**Crystals that contain titanium: density and volume per atom**

For 9 crystals that contain titanium, the density and volume per atom were calculated with r2SCAN+D3(BJ), using VASP. The values are given in the table below. The mean atomic mass is included for reference. It is obtained from the formula, not from the calculations.

| crystal | structure | density (g/cm³) | volume per atom (Å³) | mean atomic mass (u) |
|---|---|---|---|---|
| TiPtTeSe3 | Pm | 7.4 | 22.706 | 101.24 |
| TiSn2Se3S3 | P3m1 | 4.9 | 23.212 | 68.71 |
| Ti4Te5S3 | Cm | 5.2 | 24.484 | 77.14 |
| HfTiSe4 | P-3m1 | 6.4 | 23.499 | 90.37 |
| HfTiTe2Se2 | Pm | 6.7 | 26.227 | 106.58 |
| ZrTiSeS3 | P3m1 | 4.0 | 21.650 | 52.37 |
| HfTiS4 | P2/m | 4.8 | 20.614 | 59.10 |
| HfTiSe4 | P2/m | 6.4 | 23.480 | 90.37 |
| TiS2 | R3m | 3.2 | 19.112 | 37.33 |

A larger volume per atom tends to go with a higher mean atomic mass in this table. An exception is found in Ti4Te5S3 and TiPtTeSe3: Ti4Te5S3 has the larger volume per atom of the two (24.484 Å³ against 22.706 Å³), yet its mean atomic mass is lower than that of TiPtTeSe3 (77.14 u against 101.24 u). For the 3 crystals that contain tellurium, the mean volume per atom is 24.472 Å³. For the remaining crystals it is 21.928 Å³. HfTiTe2Se2 is found to have the largest volume per atom in the table (26.227 Å³), while TiS2 has the smallest (19.112 Å³).

Some of the crystals considered here exist only on paper, and calculations of this kind give no indication of whether all of them can be made.